Comparison of crystals of space group Cm by minimum direct gap, formation energy and volume per atom

Here you will find 10 crystals of space group Cm with their minimum direct gap, formation energy and volume per atom, each value calculated using LAK as implemented in VASP 6.6.1.

```
crystal	minimum direct gap (eV)	formation energy (eV/atom)	volume per atom (Å³)
LuScIn2N4	1.91	-0.97	12.877
AlGa3B2N6	3.43	-0.73	9.559
Al4As3P	2.45	-0.61	22.820
AlGa3Sb4	0.37	-0.27	30.746
AlIn3B2N6	1.12	-0.30	11.504
YAl2GaN4	3.41	-1.19	12.748
Ga3AlN4	3.11	-0.92	11.450
Ga4As3P	1.30	-0.49	23.170
ScAl3N4	4.37	-1.59	11.490
YScIn2N4	1.89	-0.95	13.192
```

The minimum direct gap spans a range from 0.37 eV for AlGa3Sb4 up to 4.37 eV for ScAl3N4, which mark the smallest and largest values in the set. Crystals with a higher formation energy tend to have a smaller minimum direct gap, though the trend has exceptions. A case that breaks the pattern is AlGa3B2N6. Its formation energy of -0.73 eV/atom is higher than the -0.97 eV/atom of LuScIn2N4, and yet its minimum direct gap, at 3.43 eV, is larger than the 1.91 eV of LuScIn2N4. The 7 crystals that contain nitrogen have a mean minimum direct gap of 2.75 eV. The others average 1.37 eV.